Listed below are 11 crystals of space group P3m1 that contain arsenic together with their elastic constant C33, minimum optical phonon frequency and lattice parameter a. These quantities were computed with r2SCAN, and the calculations were run in the unnamed code.

<table>
<tr><th>crystal</th><th>C33 (GPa)</th><th>min. optical phonon at Γ (cm⁻¹)</th><th>a (Å)</th></tr>
<tr><td>Al3AsP2</td><td>170.8</td><td>83.8</td><td>3.9204</td></tr>
<tr><td>AlB2Sb2As</td><td>213.3</td><td>74.2</td><td>3.8049</td></tr>
<tr><td>Al3As2P</td><td>162.1</td><td>73.2</td><td>3.9673</td></tr>
<tr><td>GaAlAs2</td><td>163.3</td><td>68.7</td><td>4.0003</td></tr>
<tr><td>Al4SbAs2P</td><td>155.3</td><td>51.0</td><td>4.0533</td></tr>
<tr><td>Ga2InAs2N</td><td>170.1</td><td>45.2</td><td>3.8448</td></tr>
<tr><td>Ga4SbAs2P</td><td>156.1</td><td>43.5</td><td>4.0382</td></tr>
<tr><td>In3AsPN</td><td>148.7</td><td>39.6</td><td>4.0027</td></tr>
<tr><td>In4SbAs2P</td><td>111.3</td><td>31.4</td><td>4.3508</td></tr>
<tr><td>AlGa2In3As6</td><td>139.3</td><td>31.2</td><td>4.1514</td></tr>
<tr><td>In6Sb3As2P</td><td>97.4</td><td>25.0</td><td>4.4549</td></tr>
</table>

The highest elastic constant C33 in the table belongs to AlB2Sb2As, with 213.3 GPa. The lowest elastic constant C33 is that of In6Sb3As2P, with 97.4 GPa. The lattice parameter a and the elastic constant C33 vary largely in opposite directions: a larger lattice parameter a usually coincides with a lower elastic constant C33.

Al3AsP2 and Ga2InAs2N do not follow the tendency. The lattice parameter a is 3.9204 Å for Al3AsP2 and 3.8448 Å for Ga2InAs2N, so larger for Al3AsP2, while the elastic constant C33 of Al3AsP2 (170.8 GPa) is higher than that of Ga2InAs2N (170.1 GPa). For the crystals Al4SbAs2P 155.3 GPa, Ga4SbAs2P 156.1 GPa, In4SbAs2P 111.3 GPa, related by substitution of one element down a group of the periodic table, the elastic constant C33 follows no monotonic course. The 5 crystals that contain indium have a mean elastic constant C33 of 133.4 GPa, while the remaining crystals have a mean of 170.2 GPa.